### Calculated defect formation energy, outward shift of the neighbours and density of states near the Fermi level of point defects in crystals that contain selenium

For 13 point defects in crystals that contain selenium we collect here the defect formation energy, outward shift of the neighbours and density of states near the Fermi level, obtained from calculations with r2SCAN+rVV10 in VASP.

| crystal | crystal structure | defect | defect formation energy (eV) | mean outward shift of neighbours (Å) | DOS within 0.4 eV of the Fermi level (states/eV per atom) |
|---|---|---|---|---|---|
| TaWSe4 | P-6m2 | W-on-Se antisite (next to 3 W), cell of 24 atoms | 5.51 | -0.198 | 0.497 |
| Pt3Se4S2 | C2/m | Pt-on-S antisite, cell of 27 atoms | 1.25 | -0.161 | 0.188 |
| Pt3Te2Se2S2 | P3m1 | Pt-on-Te antisite (site 2 of 2), cell of 36 atoms | 1.10 | -0.135 | 0.244 |
| TaW2MoSe8 | Pmm2 | Se vacancy (site 3 of 4), cell of 23 atoms | 2.74 | -0.133 | 0.153 |
| PtSnSe4 | P2/m | Pt-on-Se antisite (next to 2 Pt and 1 Sn), cell of 24 atoms | 1.53 | -0.118 | 0.051 |
| NbW3Se8 | Pmm2 | Se vacancy (site 1 of 4), cell of 23 atoms | 3.52 | -0.067 | 0.335 |
| PtSeS | P3m1 | S-on-Se antisite (site 1 of 3), cell of 36 atoms | -0.14 | -0.035 | 0.076 |
| ZrTiSe2S2 | P-3m1 | Zr vacancy, cell of 23 atoms | 7.76 | -0.020 | 0.439 |
| TiMo3Se4S4 | Pmm2 | Mo-on-Se antisite (next to 2 Mo and 1 Ti), cell of 24 atoms | 3.32 | 0.015 | 0.273 |
| NbWMo2Se8 | P-6m2 | Se vacancy (site 3 of 4), cell of 35 atoms | 3.28 | 0.018 | 0.268 |
| TaWSe2S2 | P3m1 | Ta vacancy, cell of 23 atoms | 4.52 | 0.043 | 0.246 |
| HfMoTeSe3 | P3m1 | Te-on-Hf antisite, cell of 24 atoms | 3.88 | 0.193 | 0.267 |
| TiMo3Te6Se2 | P3m1 | Se vacancy (next to 3 Mo), cell of 35 atoms | 3.36 | 0.336 | 0.346 |

In this set, no crystal exceeds the Zr vacancy in ZrTiSe2S2 in defect formation energy (7.76 eV), and none falls below the S-on-Se antisite in PtSeS (-0.14 eV). Crystals with a higher defect formation energy mostly show a higher density of states near the Fermi level too, even if a few do not follow this pattern. Compare the Ta vacancy in TaWSe2S2 with the Mo-on-Se antisite in TiMo3Se4S4. Although the Ta vacancy in TaWSe2S2 has the higher defect formation energy (4.52 eV versus 3.32 eV), its density of states near the Fermi level of 0.246 states/eV per atom is lower than that of the Mo-on-Se antisite in TiMo3Se4S4, which is 0.273 states/eV per atom.